Calculated distance to the site's neighbours and maximum atomic spin moment of point defects in crystals that contain magnesium

Listed here are the distance to the site's neighbours and maximum atomic spin moment of 9 point defects in crystals that contain magnesium, each value calculated with r2SCAN in VASP 6.6.1.

```
crystal     crystal structure                      defect  mean distance to neighbours (Å)  max. spin moment of an atom (μB)
Mg3Te2Se                I-4m2                    16.7% Mn                            2.661                              4.41
MgScSe2I                I-4m2  Zr-doped, cell of 25 atoms                            2.605                              0.59
MgTe                 wurtzite  Sb-doped, cell of 36 atoms                            2.820                              0.25
Mg3ZnGe2O8               R-3m  Sb-doped, cell of 28 atoms                            1.991                              0.18
SrMg2N2                  P4mm                    12.5% Cu                            2.231                              0.30
NaMgBO3                  C2/c                      25% Ge                            1.750                              0.26
Mg3BN3               P6_3/mmc  Fe-doped, cell of 42 atoms                            2.095                              3.42
MgHgSe2                  P3m1                    12.5% Sb                            2.762                              0.25
Mg7SeS6                  Imm2                    8.33% Sb                            2.782                              0.29
```

The distance to the site's neighbours of Sb-doped MgTe, 2.820 Å, is the largest in the table, and that of NaMgBO3 with 25% Ge, 1.750 Å, is the smallest. There is no clear tendency linking the maximum atomic spin moment with the distance to the site's neighbours among these crystals. Averaged over the 4 crystals that contain selenium, the distance to the site's neighbours is 2.703 Å. For the rest it is 2.177 Å.